For 10 crystals of three elements, we calculated the elastic constant C33, Debye temperature and density of states near the Fermi level with PBEsol in VASP 6.6.1, and the results are gathered in the table below.

| crystal | C33 (GPa) | elastic Debye temperature (K) | DOS within 0.2 eV of the Fermi level (states/eV per atom) |
|---|---|---|---|
| ZrAl6W (P4/mmm) | 263.4 | 526 | 0.37 |
| SrRhAs (P6_3/mmc) | 88.6 | 258 | 0.91 |
| ZrTiSi (P-62m) | 200.8 | 518 | 0.67 |
| V2W3C5 (P-6m2) | 864.3 | 658 | 0.54 |
| ZrNbC2 (P-3m1) | 622.1 | 639 | 0.36 |
| SrRu2As2 (I4/mmm) | 63.5 | 309 | 0.34 |
| AlBSb2 (R3m) | 162.8 | 323 | 0.07 |
| Sc2AsO (R-3m) | 213.1 | 493 | 0.44 |
| NbSiBi (P4/nmm) | 194.1 | 375 | 0.28 |
| Hf2CO (P-3m1) | 408.3 | 459 | 0.24 |

Crystals with a higher elastic constant C33 mostly have a higher Debye temperature as well, although this is a tendency rather than a strict rule. Compare Hf2CO with ZrTiSi. Although the elastic constant C33 of Hf2CO (408.3 GPa) is higher than that of ZrTiSi (200.8 GPa), the Debye temperature of Hf2CO (459 K) is lower than that of ZrTiSi (518 K). Among these crystals, V2W3C5 has the highest Debye temperature, at 658 K, and SrRhAs the lowest Debye temperature, at 258 K.